**Mean nearest-neighbour distance, density and band gap in a set of crystals that contain aluminium**

Using VASP at the SCAN level, I obtained the mean nearest-neighbour distance, density and band gap for 12 crystals that contain aluminium, as tabulated below.

```json
[
  {"crystal": "Al3Ni (Pmmm)", "mean nearest-neighbour distance (Å)": 2.61, "density (g/cm³)": 4.23, "band gap (eV)": 0.00},
  {"crystal": "TaAl3 (I4/mmm)", "mean nearest-neighbour distance (Å)": 2.70, "density (g/cm³)": 7.03, "band gap (eV)": 0.00},
  {"crystal": "Al2AsN (P3m1)", "mean nearest-neighbour distance (Å)": 2.04, "density (g/cm³)": 3.74, "band gap (eV)": 0.00},
  {"crystal": "BaAl4 (I4/mmm)", "mean nearest-neighbour distance (Å)": 2.86, "density (g/cm³)": 3.48, "band gap (eV)": 0.00},
  {"crystal": "AlInBi2 (P-4m2)", "mean nearest-neighbour distance (Å)": 2.81, "density (g/cm³)": 6.64, "band gap (eV)": 0.00},
  {"crystal": "TiAl5Cu (P4/mmm)", "mean nearest-neighbour distance (Å)": 2.55, "density (g/cm³)": 3.78, "band gap (eV)": 0.00},
  {"crystal": "AlGaIn10N12 (I-42m)", "mean nearest-neighbour distance (Å)": 2.10, "density (g/cm³)": 6.66, "band gap (eV)": 0.15},
  {"crystal": "AlGaIn2As4 (P-4m2)", "mean nearest-neighbour distance (Å)": 2.51, "density (g/cm³)": 5.13, "band gap (eV)": 0.58},
  {"crystal": "Al4Sb3As (I-42m)", "mean nearest-neighbour distance (Å)": 2.55, "density (g/cm³)": 4.12, "band gap (eV)": 1.30},
  {"crystal": "AlAgSe2 (I-42d)", "mean nearest-neighbour distance (Å)": 2.46, "density (g/cm³)": 4.99, "band gap (eV)": 1.71},
  {"crystal": "YAl2N3 (P3m1)", "mean nearest-neighbour distance (Å)": 1.94, "density (g/cm³)": 4.02, "band gap (eV)": 2.66},
  {"crystal": "AlHO2 (Pmn2_1)", "mean nearest-neighbour distance (Å)": 1.35, "density (g/cm³)": 3.58, "band gap (eV)": 6.97}
]
```

A larger band gap mostly goes along with a smaller mean nearest-neighbour distance in this set. An exception: Al4Sb3As has a larger band gap than Al2AsN (1.30 eV against 0.00 eV), yet its mean nearest-neighbour distance of 2.55 Å is larger than the 2.04 Å of Al2AsN. The mean nearest-neighbour distance ranges from 1.35 Å for AlHO2 to 2.86 Å for BaAl4.